I computed electron affinity, band gap and ionisation energy for 9 films that contain sulfur with LAK, using VASP. The results are in the table. The structures were relaxed beforehand with PBEsol.

| crystal | crystal structure | film | electron affinity (eV) | band gap (eV) | ionisation energy (eV) |
|---|---|---|---|---|---|
| KCu3S2(100) | C2/m | 19.8 Å | 2.8 | 0.671 | 3.46 |
| Sr3Pb2S5(001) | – | 15 Å, Pb at the surface | 3.0 | 1.754 | 4.77 |
| PbS(001) | rock salt | 8.8 Å | 3.2 | 1.390 | 4.55 |
| Mg2ZnCdS4(11-20) | R-3m | 3.7 Å | 3.5 | 3.196 | 6.68 |
| ScCuS2(11-20) | P3m1 | 9.3 Å | 3.7 | 1.377 | 5.07 |
| Ag2GeS3(100) | Cmc2_1 | 17.5 Å | 4.3 | 1.523 | 5.83 |
| GaInS2(100) | Pmn2_1 | 7.6 Å | 4.4 | 1.683 | 6.04 |
| PtS(101) | P4_2/mmc | 12.1 Å | 4.7 | 0.838 | 5.54 |
| Ge3S2O4(101) | – | 7 Å, S at the surface | 5.0 | 1.638 | 6.63 |

- Where the ionisation energy is higher, the electron affinity is mostly larger as well.
- Compare Mg2ZnCdS4(11-20) and PtS(101). The ionisation energy of Mg2ZnCdS4(11-20) is higher (6.68 eV against 5.54 eV), but its electron affinity, 3.5 eV, is smaller than that of PtS(101), 4.7 eV.
- Mg2ZnCdS4(11-20) and Ge3S2O4(101) have nearly the same ionisation energy, 6.68 eV and 6.63 eV, but clearly different electron affinities: 3.5 eV and 5.0 eV.